The volumes per atom of crystals that contain bismuth

For 16 crystals that contain bismuth we have calculated the volumes per atom with revPBE+D3(BJ), using CP2K 2026.2, and the results are collected in the following table. Unlike the other columns, the mean atomic mass is not calculated but follows from the formula alone.

```
crystal       structure  mean atomic mass (u)  volume per atom (Å³)
GaIn2BiSb2           Cm                125.31                  33.5
Bi2Te3             R-3m                160.15                  33.0
BiSbTe3             R3m                142.71                  31.9
AgBiTeSe            R3m                130.86                  31.0
BiSb3Te5Se          R3m                129.12                  30.1
BiSbTe2Se           R3m                132.98                  30.0
Bi2Te2S             R3m                141.04                  29.8
AuBiCl4            Cmmm                 91.29                  28.4
Ba3Ca3InBiO2      P-4m2                 88.80                  28.1
Ba3Ca3AlBiO2      P-4m2                 80.02                  27.6
Bi2Se3             R-3m                130.97                  27.4
Ca4BiSbO           I4mm                 72.44                  25.3
AuBiS2             P3m1                117.52                  25.3
AgBiSe2            R-3m                118.70                  23.7
BiClO            P4/nmm                 86.81                  18.6
La2MgBiO6           R-3                 60.71                  14.4
```

The mean atomic mass tends to follow the volume per atom. Crystals whose volume per atom is larger mostly show a higher mean atomic mass, though not in every case. One departure from the rule is found in GaIn2BiSb2, whose volume per atom of 33.5 Å³ is larger than the 29.8 Å³ of Bi2Te2S, while its mean atomic mass of 125.31 u is lower than the 141.04 u of Bi2Te2S. The same kind of exception appears when Ba3Ca3AlBiO2 is set beside AgBiSe2. Here Ba3Ca3AlBiO2 has the larger volume per atom (27.6 Å³, compared with 23.7 Å³), and yet its mean atomic mass is lower (80.02 u, compared with 118.70 u).